### Table of band gap, electron affinity and ionisation energy for films that contain silicon

This table collects the band gap, electron affinity and ionisation energy of 15 films that contain silicon. The values come from AM05 calculations carried out in SIESTA. The geometries come from an earlier relaxation with PBEsol.

| crystal | crystal structure | film | band gap (eV) | electron affinity (eV) | ionisation energy (eV) |
|---|---|---|---|---|---|
| Si2Sn(101) | I4_1/amd | 8.0 Å, H-capped | 0.8 | 3.527 | 4.299 |
| SiGe(100) | C2/m | 12.8 Å, H-capped | 0.9 | 3.490 | 4.398 |
| SnGeSiC(11-20) | P3m1 | 7.4 Å | 0.3 | 4.117 | 4.448 |
| CdSiCS(11-20) | P3m1 | 10.0 Å | 0.8 | 3.735 | 4.545 |
| TiPdSi2(010) | Pmc2_1 | 4.8 Å | 0.2 | 4.367 | 4.553 |
| SiGeSn2(11-20) | R3m | 6.4 Å, H-capped | 1.2 | 3.379 | 4.572 |
| MgSiN2(100) | Pna2_1 | 7.9 Å | 2.3 | 2.296 | 4.580 |
| Si3Ge2(001) | C2/m | 10.6 Å, H-capped | 1.3 | 3.463 | 4.730 |
| Si3Ge2C(11-20) | P3m1 | 3.6 Å | 0.5 | 4.247 | 4.779 |
| SiSn(010) | Cm | 4.2 Å, H-capped | 1.9 | 2.906 | 4.795 |
| SiC(110) | zinc blende | 6.2 Å, H-capped | 2.4 | 2.670 | 5.050 |
| ZnSiN2(100) | Pna2_1 | 5.2 Å | 2.5 | 3.057 | 5.522 |
| Si3N4(0001) | P6_3/m | 7.3 Å | 1.8 | 3.859 | 5.647 |
| Lu2Si2O7(110) | C2/m | 5.3 Å | 3.7 | 2.569 | 6.244 |
| SiO2(100) | rutile | 6.3 Å | 4.5 | 4.173 | 8.665 |

A higher ionisation energy generally goes with a larger band gap. The trend does not hold for TiPdSi2(010) against Si2Sn(101). Although TiPdSi2(010) has a higher ionisation energy, 4.553 eV compared with 4.299 eV, its band gap of 0.2 eV is smaller than the 0.8 eV of Si2Sn(101). The highest ionisation energy in the table belongs to SiO2(100) (8.665 eV), the lowest to Si2Sn(101) (4.299 eV).